The lattice parameter a, density of states near the Fermi level and density of 13 crystals of the CsCl type are tabulated below. I obtained them from calculations with SCAN, carried out in GPAW.

```
crystal,a (Å),DOS within 0.2 eV of the Fermi level (states/eV per atom),density (g/cm³)
BePd,2.802,0.386,8.715
FeNi,2.835,1.263,8.344
MgPd,3.136,0.435,7.037
InIr,3.202,0.560,15.527
MgAu,3.244,0.264,10.765
CdAg,3.325,0.242,9.952
CdAu,3.333,0.241,13.874
ScAl,3.364,0.378,3.137
MgAl,3.384,0.360,2.197
LuAu,3.466,0.429,14.827
CaPd,3.494,0.358,5.705
YAu,3.561,0.503,10.514
LaMg,3.970,1.016,4.333
```

I find the largest lattice parameter a for LaMg, 3.970 Å, and the smallest lattice parameter a for BePd, 2.802 Å. Density and lattice parameter a do not appear to be related in any obvious way here.